### Crystals of three elements: volume per atom, maximum zone-centre phonon frequency without LO shift and formation energy

We report here the volume per atom, maximum zone-centre phonon frequency without LO shift and formation energy of 10 crystals of three elements, as calculated at the PET-OMat-S level in UPET 0.3.1. Unlike the other columns, the mean atomic mass is obtained from the formula rather than from the calculations.

| crystal | structure | mean atomic mass (u) | volume per atom (Å³) | max. phonon at Γ, no LO shift (cm⁻¹) | formation energy (eV/atom) |
|---|---|---|---|---|---|
| MnCdTe2 | R3m | 106 | 34.1 | 179.5 | -0.284 |
| Co10NiPt5 | Pm | 101 | 12.5 | 255.4 | -0.064 |
| Mn5Fe3Pt8 | Amm2 | 125 | 14.6 | 261.2 | -0.307 |
| Sc3V3Bi2 | Amm2 | 88 | 20.4 | 254.7 | 0.064 |
| Tl5BiSb4 | Cm | 172 | 39.9 | 128.0 | 0.151 |
| MnRu2Ge | Heusler | 82 | 13.5 | 235.1 | -0.263 |
| SrPtAs | P6_3/mmc | 119 | 24.2 | 201.8 | -1.003 |
| NiAg2Ru | Heusler | 94 | 15.3 | 194.7 | 0.638 |
| Ta3Nb2C5 | Immm | 79 | 11.3 | 608.3 | -0.595 |
| Zn8TeSe7 | R3m | 75 | 24.3 | 227.5 | -0.671 |

- A larger volume per atom is, on the whole, accompanied by a lower maximum zone-centre phonon frequency without LO shift.
- The comparison of Zn8TeSe7 with NiAg2Ru runs counter to this trend. Although Zn8TeSe7 has the larger volume per atom of the two (24.3 Å³ against 15.3 Å³), its maximum zone-centre phonon frequency without LO shift is higher (227.5 cm⁻¹ against 194.7 cm⁻¹).
- Tl5BiSb4 shows the largest volume per atom (39.9 Å³) and Ta3Nb2C5 the smallest (11.3 Å³).